Mean nearest-neighbour distance, density of states near the Fermi level and work function in a set of films with (010) faces that contain silicon

For 21 films with (010) faces that contain silicon we calculated the mean nearest-neighbour distance, density of states near the Fermi level and work function with PBEsol, using Quantum ESPRESSO, and the results are collected in the following table.

| crystal | crystal structure | film | mean nearest-neighbour distance (Å) | DOS within 0.2 eV of the Fermi level (states/eV per atom) | work function (eV) |
|---|---|---|---|---|---|
| ZrSi(010) | Cmcm | 4.9 Å | 2.6517 | 0.5 | 3.3 |
| TiVSi4(010) | Amm2 | 8.6 Å | 2.4481 | 0.6 | 4.5 |
| Ti2Pt2Si3Ge(010) | – | 11 Å, Ge at the surface | 2.5098 | 0.7 | 4.0 |
| NiSi(010) | Pmmn | 8.1 Å | 2.2983 | 0.3 | 4.9 |
| Pt2SiGe(010) | P2_1/m | 5.5 Å | 2.4023 | 0.5 | 4.8 |
| TiTaSi4(010) | Amm2 | 7.1 Å | 2.4669 | 0.5 | 4.7 |
| LaSi(010) | Pnma | 7.9 Å | 2.7431 | 0.8 | 2.9 |
| TiNbSi4(010) | Amm2 | 5.3 Å | 2.4844 | 0.7 | 4.6 |
| ZrTiSi2(010) | – | 8 Å, Zr at the surface | 2.6290 | 0.7 | 3.4 |
| Ti2AlIr2Si3(010) | – | 9 Å, Al at the surface | 2.4024 | 0.8 | 4.3 |
| NbIrSi(010) | Pnma | 7.6 Å | 2.4545 | 0.8 | 4.8 |
| TiSi(010) | Cmmm | 12.4 Å | 2.6173 | 0.7 | 3.7 |
| Ti2AlPt2Si3(010) | – | 11 Å, Al at the surface | 2.4982 | 0.7 | 4.2 |
| ZrHfSi2(010) | Pmc2_1 | 15.7 Å | 2.5604 | 0.6 | 3.9 |
| PdPtSi(010) | Amm2 | 14.9 Å | 2.4083 | 0.3 | 4.8 |
| Ca2MgSi2Pb(010) | – | 9 Å, Pb at the surface | 2.8175 | 0.2 | 3.5 |
| PdPtSi2(010) | Pmc2_1 | 18.0 Å | 2.4048 | 0.4 | 4.8 |
| NaCa2MgSi2(010) | – | 9 Å, Na at the surface | 2.8235 | 0.6 | 2.9 |
| CoNi2IrSi4(010) | – | 12 Å, Ir at the surface | 2.2680 | 0.4 | 4.7 |
| PtSi(010) | Pnma | 5.4 Å | 2.3740 | 0.4 | 4.9 |
| CoNi2RuSi4(010) | – | 12 Å, Ru at the surface | 2.2615 | 0.4 | 4.3 |

The mean nearest-neighbour distance and the work function mostly move in opposite directions here. NbIrSi(010) and CoNi2RuSi4(010) go against this. Although NbIrSi(010) has the larger mean nearest-neighbour distance of the two, 2.4545 Å against 2.2615 Å, its work function is larger, 4.8 eV against 4.3 eV. The largest mean nearest-neighbour distance belongs to NaCa2MgSi2(010) (2.8235 Å). The smallest mean nearest-neighbour distance belongs to CoNi2RuSi4(010) (2.2615 Å).